# Crystals that contain carbon compared by volume per atom, minimum optical phonon frequency and density

For 18 crystals that contain carbon, the table gives the volume per atom, minimum optical phonon frequency and density as calculated with PET-MAD-S 1.6 in UPET 0.3.1.

```
crystal                    volume per atom (Å³)  min. optical phonon at Γ (cm⁻¹)  density (g/cm³)
Hf2Mo2CN3 (P-6m2)                         11.12                               88             11.3
Ga2InAu3C3 (P-62m)                        16.05                               17             10.1
Hf3Ti3CN5 (P2/m)                          10.79                              105              9.8
Nb6CN5 (P2/m)                             10.96                             −238              8.1
Sc2Cu3Ru3C2 (P4mm)                        13.08                              −40              7.7
Zr4Mo2CN (P-3m1)                          16.30                              −59              7.4
BaPd2SeC (P4mm)                           19.88                               33              7.4
BaPd2CS (P4mm)                            18.81                               38              7.0
ZrTi2MoC4 (P2/m)                          10.88                               50              6.3
SnC7 (R3)                                  7.89                             −355              5.3
Li3AuB4C4 (P2/m)                           8.75                              −90              4.9
Si3GeC4 (Pmm2)                            10.74                              216              4.0
ZrSi3C4 (P3m1)                            11.80                              −36              3.9
AlAgB4C4 (P2/m)                            9.60                               47              3.9
NaMoC3 (cubic perovskite)                 13.45                              134              3.8
Ti2CO2 (I-4m2)                            12.66                              171              3.7
Li3SnC2 (Imm2)                            17.00                             −156              2.7
Si14GeC (P-42m)                           18.77                              118              2.6
```

The highest minimum optical phonon frequency belongs to Si3GeC4, with 216 cm⁻¹. At the other end, the minimum optical phonon frequency of SnC7 is lowest, with −355 cm⁻¹. Across the table, the minimum optical phonon frequency does not follow the density in any clear way. Averaged over the 3 crystals that contain titanium, the minimum optical phonon frequency is 109 cm⁻¹, compared with −19 cm⁻¹ for the rest. We mark imaginary frequencies with a minus sign in the phonon table. Their presence shows that this form of the structure is not stable.